Table of density of states near the Fermi level and distance to the site's neighbours for point defects in crystals that contain silicon

The table holds calculated density of states near the Fermi level and distance to the site's neighbours. It covers 10 point defects in crystals that contain silicon. The method is PBEsol, and the program is the unnamed code.

```
crystal,crystal structure,defect,DOS within 0.4 eV of the Fermi level (states/eV per atom),mean distance to neighbours (Å)
Si6GeC,R3m,"P-doped, cell of 32 atoms",0.143,2.04
W3MoSi8,P2/m,12.5% In,0.244,2.72
Co3NiSi8,Cmmm,12.5% Ge,0.281,2.35
ScCuSi,P-62m,"Ta-doped, cell of 27 atoms",0.304,2.94
Pd4SiGe3,P2_1/m,12.5% Au,0.304,2.78
Ni3PdSi4,Pm,16.7% Zn,0.331,2.59
BaSi2,CdI2 type,11.1% Na,0.352,3.25
CoSi2,fluorite,12.5% Cd,0.469,2.48
TiTaSi2,P-6m2,"Mo-doped, cell of 36 atoms",0.514,2.77
VCo2WSi2,Pmc2_1,25% Ni,0.726,2.58
```

The density of states near the Fermi level ranges from 0.143 states/eV per atom for P-doped Si6GeC to 0.726 states/eV per atom for VCo2WSi2 with 25% Ni. Knowing the distance to the site's neighbours of a crystal here says little about its density of states near the Fermi level. For the 3 crystals that contain cobalt, the density of states near the Fermi level averages 0.492 states/eV per atom. For all others it averages 0.313 states/eV per atom. Ni3PdSi4 with 16.7% Zn and VCo2WSi2 with 25% Ni are close in distance to the site's neighbours (2.59 Å and 2.58 Å). They are far apart in density of states near the Fermi level (0.331 states/eV per atom and 0.726 states/eV per atom).